**Films with (010) faces compared by ionisation energy and band gap**

Calculations with PBEsol in VASP gave the ionisation energy and band gap of the 18 films with (010) faces in this table.

\begin{tabular}{lrrrr}
\hline
crystal & crystal structure & film & ionisation energy (eV) & band gap (eV) \\
\hline
YSc2AlN4(010) & Cm & 6.3 Å & 3.7 & 1.61 \\
ScAlN2(010) & Pmmn & 10.9 Å & 4.0 & 0.98 \\
Si3Ge(010) & Imm2 & 12.8 Å, H-capped & 4.4 & 0.50 \\
SnPb4Se5(010) & R-3m & 4.3 Å & 4.7 & 1.32 \\
LaY3O6(010) & Cm & 3.7 Å & 4.7 & 2.83 \\
Ge3TeSeS(010) & Cm & 7.9 Å & 4.9 & 0.73 \\
Zn5TeSeS3(010) & Imm2 & 7.9 Å & 5.2 & 1.49 \\
NaLiS2(010) & C2/m & 4.6 Å & 5.2 & 1.84 \\
Al2PN(010) & Cm & 10.4 Å & 5.6 & 2.37 \\
Li2AlGaO4(010) & C2/m & 7.1 Å & 5.8 & 2.67 \\
ZrHfO4(010) & – & 7 Å, O at the surface & 5.9 & 3.50 \\
ZnCdO2(010) & Cm & 8.5 Å & 5.9 & 0.78 \\
CdBiBrO2(010) & P2\_1/m & 6.3 Å & 6.0 & 2.89 \\
Zn4SeS3(010) & Cm & 7.7 Å & 6.1 & 2.55 \\
CaZrS3(010) & Pnma & 3.7 Å & 6.2 & 2.12 \\
PbF2(010) & Pnma & 7.7 Å & 6.6 & 4.38 \\
BaZnF4(010) & Cmc2\_1 & 21.8 Å & 7.2 & 4.57 \\
SnSiO4(010) & Pc & 16.0 Å & 8.3 & 2.67 \\
\hline
\end{tabular}

Where the band gap is larger, the ionisation energy tends to be higher as well. An exception: LaY3O6(010) has a larger band gap than ZnCdO2(010) (2.83 eV against 0.78 eV), and still its ionisation energy of 4.7 eV is lower than that of ZnCdO2(010), 5.9 eV.

Averaged over the 3 crystals that contain nitrogen, the ionisation energy is 4.4 eV, against 5.8 eV for the others. Of these, SnSiO4(010) has the highest ionisation energy (8.3 eV) and YSc2AlN4(010) the lowest ionisation energy (3.7 eV).